The table holds densities of states near the Fermi level for 10 crystals that contain silicon. The values come from r2SCAN calculations run in VASP. Before these calculations, each structure was relaxed with PBEsol. The mean atomic mass is not a calculated result. It follows from the formula.

| crystal | mean atomic mass (u) | DOS within 0.2 eV of the Fermi level (states/eV per atom) |
|---|---|---|
| Si7Sn (P3m1) | 39.4 | 0.07 |
| Si3Sn (P3m1) | 50.7 | 0.07 |
| Co3Pd2Si3Ge2 (Cmmm) | 61.9 | 0.50 |
| Cr4GaSiC2 (P-6m2) | 41.2 | 0.80 |
| ZrTaSiGe (Pmm2) | 93.2 | 0.39 |
| WMoSi4 (C2/m) | 65.4 | 0.07 |
| HfV3Si4 (Pm) | 55.5 | 0.67 |
| ZrW3Si4 (Pmm2) | 94.4 | 0.38 |
| Co2Pt2Si3Ge (Pm) | 83.1 | 0.16 |
| PdRu3SiGe3 (Pm) | 82.0 | 0.43 |

Here density of states near the Fermi level and mean atomic mass vary without a clear connection.